Table of linear thermal expansion coefficient at 300 K and longitudinal speed of sound for crystals of three elements

For 12 crystals of three elements I computed linear thermal expansion coefficient at 300 K and longitudinal speed of sound at the PBEsol level in VASP. The table gives the values.

```
crystal            linear thermal expansion at 300 K (×10⁻⁶/K)  longitudinal speed of sound (km/s)
KMgSb (P4/nmm)                                           21.87                                 3.7
Cd2SnS3 (P-3m1)                                          19.41                                 4.5
SrNi2Ge2 (I4/mmm)                                        18.43                                 4.5
Sc2AlIn5 (I4/mmm)                                        18.25                                 4.1
SrCd2Si2 (I4/mmm)                                        17.41                                 4.2
Ca3BiN (Pm-3m)                                           13.14                                 5.0
TiTaCu2 (Pmmm)                                           10.66                                 4.8
Sc4AsP3 (Pm-3m)                                           9.67                                 6.9
Al2CdTe4 (I-4)                                            8.33                                 3.2
WSiGe (I4mm)                                              7.53                                 6.2
ZrTa2C3 (Immm)                                            5.46                                 7.1
Hf3TiB8 (P6/mmm)                                          4.76                                 7.9
```

The largest value of linear thermal expansion coefficient at 300 K in this set, 21.87 ×10⁻⁶/K, is that of KMgSb. The smallest, 4.76 ×10⁻⁶/K, is that of Hf3TiB8. In most cases a larger linear thermal expansion coefficient at 300 K goes along with a lower longitudinal speed of sound. This does not hold for Cd2SnS3 and Al2CdTe4. Although Cd2SnS3 has the larger linear thermal expansion coefficient at 300 K (19.41 ×10⁻⁶/K against 8.33 ×10⁻⁶/K), its longitudinal speed of sound of 4.5 km/s is higher than that of Al2CdTe4, 3.2 km/s.